### Results for crystals of space group I-4 that contain selenium: band gap and lattice parameter a

For 11 crystals of space group I-4 that contain selenium, the band gap and lattice parameter a were calculated with LDA, using Quantum ESPRESSO 7.5, and the results are collected in the table. The column of mean atomic mass comes from the formula, not from the calculations.

```
crystal    mean atomic mass (u)  band gap (eV)  a (Å)
AlInHgSe4                    94           0.81  5.800
In2HgSe4                    107           0.37  5.752
In2CdSe4                     94           0.71  5.744
Sc2CdSe4                     74           1.86  5.740
HgAl2Se4                     81           1.42  5.650
Ga2CdSe4                     81           1.30  5.630
AlPSe4                       62           0.90  5.628
ZnAl2Se4                     62           2.19  5.449
ZnAlGaSe4                    68           1.85  5.433
ZnGa2Se4                     74           1.43  5.427
AlCu2BSe4                    60           1.48  5.316
```

Of all crystals in the table, AlInHgSe4 has the largest lattice parameter a, at 5.800 Å, and AlCu2BSe4 the smallest, at 5.316 Å. Crystals with a larger lattice parameter a tend to have a higher mean atomic mass as well. AlPSe4 and ZnGa2Se4 go against this tendency: AlPSe4 has the larger lattice parameter a (5.628 Å against 5.427 Å), yet its mean atomic mass is lower, 62 u against 74 u. The comparison of Sc2CdSe4 with Ga2CdSe4 shows yet another exception of the same kind. With 5.740 Å, Sc2CdSe4 has the larger lattice parameter a (against 5.630 Å for Ga2CdSe4), and still its mean atomic mass, 74 u, is lower than the 81 u obtained for Ga2CdSe4. Close agreement in lattice parameter a between Ga2CdSe4 and AlPSe4, at 5.630 Å and 5.628 Å, is not matched in mean atomic mass, which comes to 81 u and 62 u respectively.

It is usual for LDA to give band gaps below those found in measurements.